# Point defects in crystals that contain gold: density of states near the Fermi level, change in volume per atom and distance to the site's neighbours

Using HSE06 as implemented in the unnamed plane-wave code, the density of states near the Fermi level, change in volume per atom and distance to the site's neighbours of 8 point defects in crystals that contain gold were calculated. The results are shown below.

```
crystal    crystal structure                      defect  DOS within 0.4 eV of the Fermi level (states/eV per atom)  change in volume (%)  mean distance to neighbours (Å)
Ti3Au                  Pm-3n                      25% Ni                                                      0.713                -2.332                           2.7755
K2AuBr4               P4/mmm  Rb-doped, cell of 28 atoms                                                      0.301                 1.349                           3.5356
LaNiAuSn2               Cmme  Sb-doped, cell of 30 atoms                                                      0.311                -0.015                           2.7523
TiAu                  P4/nmm                    12.5% Ag                                                      0.389                 0.025                           2.9848
AuSn               NiAs type  Ta-doped, cell of 32 atoms                                                      0.348                -1.015                           2.7522
In3Au4Sn3               P3m1  Ag-doped, cell of 30 atoms                                                      0.324                 0.203                           2.8759
Ag3Au                 I4/mmm  Hg-doped, cell of 32 atoms                                                      0.234                 0.663                           2.9524
NbAu2                 P6/mmm                    8.33% Pt                                                      0.244                -0.850                           2.8327
```

Rb-doped K2AuBr4 shows the largest distance to the site's neighbours in the table (3.5356 Å), while the smallest belongs to Ta-doped AuSn (2.7522 Å). As a rule, though with some exceptions, the crystals with the larger changes in volume per atom also have the larger distances to the site's neighbours.

For Sb-doped LaNiAuSn2 (change in volume per atom -0.015 %, distance to the site's neighbours 2.7523 Å) and Ti3Au with 25% Ni (change in volume per atom -2.332 %, distance to the site's neighbours 2.7755 Å), the tendency fails: the larger change in volume per atom belongs to Sb-doped LaNiAuSn2, yet its distance to the site's neighbours is smaller. Among the 3 crystals that contain tin, the distance to the site's neighbours averages 2.7935 Å, while the others average 3.0162 Å.